### Point defects in crystals that contain caesium: maximum shift of a host atom, defect formation energy and outward shift of the neighbours

The table lists the maximum shift of a host atom, defect formation energy and outward shift of the neighbours of 18 point defects in crystals that contain caesium, calculated with SevenNet-0 in SevenNet 0.13.0.

| crystal | crystal structure | defect | max. shift of a host atom (Å) | defect formation energy (eV) | mean outward shift of neighbours (Å) |
|---|---|---|---|---|---|
| CsNaH2O2 | Pm | O vacancy (6-fold site), cell of 47 atoms | 1.19 | 3.6 | -1.19 |
| CsRbClF | P4mm | F vacancy, cell of 31 atoms | 1.17 | 3.3 | 1.17 |
| CsP2H5O8 | P-1 | O vacancy (site 8 of 8), cell of 31 atoms | 0.86 | 3.4 | -0.69 |
| CsAlO2 | Fd-3m | Al vacancy, cell of 31 atoms | 0.71 | 12.3 | 0.15 |
| CsO2 | I4/mmm | O vacancy, cell of 23 atoms | 0.63 | 0.2 | -0.63 |
| CsLiSO4 | P6_3 | O vacancy (5-fold site), cell of 27 atoms | 0.53 | 3.1 | -0.06 |
| CsBe2BO3F2 | R32 | F vacancy, cell of 35 atoms | 0.52 | 4.7 | 0.52 |
| CsCd4As3 | R-3m | Cd vacancy (4-fold site), cell of 31 atoms | 0.44 | 0.6 | 0.09 |
| Cs2O | R-3m | Cs vacancy, cell of 35 atoms | 0.43 | 0.2 | 0.42 |
| CsHgF3 | P4/mmm | F vacancy (site 1 of 2), +2% biaxial strain in the (001) plane, cell of 29 atoms | 0.37 | 2.6 | 0.00 |
| Cs2ScCoBr6 | P-3m1 | Br vacancy, cell of 29 atoms | 0.34 | 2.7 | -0.02 |
| Cs3RbF4 | Pm-3m | F vacancy (next to 4 Cs and 2 Rb), cell of 31 atoms | 0.30 | 3.6 | 0.18 |
| CsRbI2 | R-3m | Rb vacancy, cell of 27 atoms | 0.28 | 2.4 | 0.26 |
| Cs2LiInBr6 | Fm-3m | Cs vacancy, cell of 29 atoms | 0.26 | 3.7 | 0.04 |
| CsRb4Ca2As3 | I4/mmm | As vacancy (4-fold site), cell of 29 atoms | 0.24 | 2.6 | 0.23 |
| Cs2SnI6 | Fm-3m | Sn vacancy, cell of 35 atoms | 0.23 | 4.0 | -0.10 |
| CsOs2O6 | Fd-3m | Cs vacancy, cell of 35 atoms | 0.21 | 3.2 | 0.06 |
| CsFeS2 | Immm | Fe vacancy, cell of 31 atoms | 0.17 | 2.8 | 0.03 |

Sorting by the outward shift of the neighbours does not give any clear pattern in the maximum shift of a host atom. The outward shift of the neighbours ranges from -1.19 Å for the O vacancy in CsNaH2O2 to 1.17 Å for the F vacancy in CsRbClF.

All defects are taken as neutral. Their energies are given for exchange of atoms with the pure elements.